The table holds calculated minimum direct gap and width of the top valence band. It covers 8 crystals of two elements. The calculations used LDA in the unnamed plane-wave code. Mean atomic mass comes from the chemical formula alone, not from the calculations.

| crystal | mean atomic mass (u) | minimum direct gap (eV) | top valence band width (eV) |
|---|---|---|---|
| BAs (zinc blende) | 42.9 | 3.3 | 5.4 |
| PbTe (rock salt) | 167.4 | 0.6 | 3.0 |
| MgSe (rock salt) | 51.6 | 2.6 | 2.7 |
| MgS (rock salt) | 28.2 | 3.8 | 2.5 |
| TlBr (CsCl type) | 142.1 | 1.4 | 2.5 |
| SiC (P6_3mc) | 20.0 | 3.3 | 2.5 |
| AlN (wurtzite) | 20.5 | 4.4 | 2.4 |
| CdTe (zinc blende) | 120.0 | 0.6 | 2.4 |

There is a negative tendency. Where the minimum direct gap is larger, the mean atomic mass is mostly lower. Compare MgS and SiC. The minimum direct gap of MgS is larger: 3.8 eV against 3.3 eV. But its mean atomic mass is higher: 28.2 u against 20.0 u.